These are calculated values, not measured ones: maximum atomic spin moment and density of states near the Fermi level for 6 crystals of space group R-3, computed with PBE using CP2K. All geometries come from an earlier relaxation with PBEsol. Unlike the other columns, the mean atomic mass comes from the formula, not from the calculations.

```
crystal    mean atomic mass (u)  max. spin moment of an atom (μB)  DOS within 0.2 eV of the Fermi level (states/eV per atom)
La2AlRuO6                  50.2                             0.775                                                       0.44
La2CrNiO6                  48.5                             0.000                                                       1.11
CuGeO3                     36.8                             0.000                                                       1.18
GaNiO3                     35.3                             0.808                                                       0.72
BaMoB2O6                   35.1                             0.000                                                       0.77
VAlO3                      25.2                             2.106                                                       0.47
```

The maximum atomic spin moment and the density of states near the Fermi level tend to move in opposite directions in this table. An exception to this is GaNiO3 compared with La2AlRuO6. Its maximum atomic spin moment is larger (0.808 μB against 0.775 μB), and still its density of states near the Fermi level (0.72 states/eV per atom) is higher than that of La2AlRuO6 (0.44 states/eV per atom). Not all of these crystals are necessarily possible to make, and calculations like these cannot decide that. Some exist only on paper.